### Calculated density and volume per atom of crystals of two elements

We calculate the density and volume per atom of 10 crystals of two elements. We use PBE and run the calculations in the unnamed code. The table below shows the results. No calculation gives the mean atomic mass. We take it from the formula.

| crystal | structure | density (g/cm³) | volume per atom (Å³) | mean atomic mass (u) |
|---|---|---|---|---|
| NiGe3 | P4/mmm | 6.7 | 17.17 | 69 |
| Al3As2 | R-3m | 4.0 | 19.29 | 46 |
| InW4 | Pm-3m | 12.8 | 22.11 | 170 |
| BaSi12 | P-31m | 3.0 | 20.14 | 36 |
| Ga3N2 | R-3m | 6.8 | 11.61 | 47 |
| LiP2 | P6_422 | 2.2 | 17.00 | 23 |
| TeSe3 | Cmmm | 6.0 | 25.09 | 91 |
| SnO2 | P4_2/mmc | 4.1 | 20.39 | 50 |
| GdCl | wurtzite | 5.8 | 27.78 | 96 |
| Sn2Te | Cm | 6.3 | 32.29 | 122 |

The mean atomic mass and the volume per atom tend to rise together. A higher mean atomic mass usually goes with a larger volume per atom. An exception is NiGe3 against BaSi12. Its mean atomic mass is higher (69 u against 36 u), yet its volume per atom is smaller (17.17 Å³ against 20.14 Å³). InW4 and GdCl give one more counterexample. Here InW4 has the higher mean atomic mass: 170 u versus 96 u. But the volume per atom of InW4 is 22.11 Å³, and that value is smaller than the 27.78 Å³ of GdCl. The volume per atom ranges from 11.61 Å³ for Ga3N2 to 32.29 Å³ for Sn2Te.